### Calculated effective electron mass and band gap of crystals that contain iodine

Each row of the table below is one of 21 crystals that contain iodine. The columns give the effective electron mass and band gap, which we calculated with PBE in CP2K 2026.2. All structures had been relaxed with PBEsol before we ran the calculations described here.

```
crystal        structure  electron mass (mₑ)  band gap (eV)
Ag6ICl5             Cmmm               0.245          0.676
Cs2Pb2IBr2Cl3       Pmm2               0.244          1.488
Ba2IBrF2          P2_1/m               0.567          4.610
RbTlPb2I6         P4/mmm               0.153          1.241
BaSrI2F2          P2_1/m               0.357          4.142
NaTlPb2I6         P4/mmm               0.148          1.191
K3IBr2            I4/mmm               0.368          4.069
NaSr2IO6           Fm-3m               0.484          2.346
Cs2GePbI4Br2      I4/mmm               0.086          0.543
CsRbSnI3Br3           C2               0.234          0.304
Cs2GePbI2Br4      I4/mmm               0.093          0.623
Cs2GePbIBr5         I4mm               0.156          0.816
CsRbPtI6           F-43m               0.324          0.369
CsPbIBr2            Amm2               0.313          1.625
BaIF              P4/nmm               0.527          4.374
Ba4I2BrClF4         I4mm               0.502          4.403
Li6ICl5             Cmmm               0.431          5.581
Li3IBr2           I4/mmm               0.348          4.427
Cd2As3I             C2/c               0.246          0.821
Cs3RbI2Br2          R-3m               0.364          3.982
CsRbPb2I6         P4/mmm               0.148          1.169
```

The band gap was largest for Li6ICl5 at 5.581 eV and smallest for CsRbSnI3Br3 at 0.304 eV. The band gap and the effective electron mass tended to move together. Crystals whose band gap was larger mostly had an effective electron mass that was larger. The trend did not hold for every pair. RbTlPb2I6 had the larger band gap (1.241 eV against 0.369 eV), yet its effective electron mass (0.153 mₑ) was smaller than that of CsRbPtI6 (0.324 mₑ).